Calculations with optB88-vdW in CP2K give the minimum direct gap and lattice parameter a for the 21 crystals of space group P3m1 that contain selenium in the table below. We include the mean atomic mass for reference. It comes from the chemical formula, not from the calculations.

| crystal | minimum direct gap (eV) | mean atomic mass (u) | a (Å) |
|---|---|---|---|
| Hf2TiSe3S3 | 0.263 | 82 | 3.634 |
| Mo4TeSe4S3 | 0.481 | 77 | 3.332 |
| W4TeSe4S3 | 0.534 | 106 | 3.316 |
| Sn5Se7S3 | 0.540 | 83 | 3.889 |
| Zn3HgSeS3 | 0.564 | 71 | 3.985 |
| Zn3Cd3Se5S | 0.578 | 80 | 4.182 |
| Cd6SeS5 | 0.613 | 76 | 4.229 |
| BaTiSe3 | 0.614 | 84 | 4.592 |
| W2Te3Se | 0.694 | 138 | 3.544 |
| Mo2TeSe3 | 0.888 | 93 | 3.414 |
| W3MoSe2S6 | 0.965 | 83 | 3.228 |
| WMoTe2Se2 | 0.992 | 115 | 3.481 |
| Mo2SeS3 | 1.166 | 61 | 3.230 |
| ZnPbSe2 | 1.210 | 108 | 4.148 |
| PtSnSeS3 | 1.229 | 81 | 3.698 |
| ZrSeS | 1.229 | 67 | 3.741 |
| Al4TeSeS2 | 1.238 | 47 | 3.783 |
| ZrSnSe2S2 | 1.290 | 72 | 3.789 |
| Hf2Se3S | 1.318 | 104 | 3.735 |
| Hf2SeS3 | 1.383 | 89 | 3.667 |
| SiSeS | 1.460 | 46 | 3.429 |

The minimum direct gap ranges from 0.263 eV for Hf2TiSe3S3 up to 1.460 eV for SiSeS. We find no clear connection between the minimum direct gap and the mean atomic mass of these crystals. The minimum direct gap hardly differs between ZnPbSe2 (1.210 eV) and ZrSeS (1.229 eV). Their mean atomic masses, however, are quite different, 108 u against 67 u.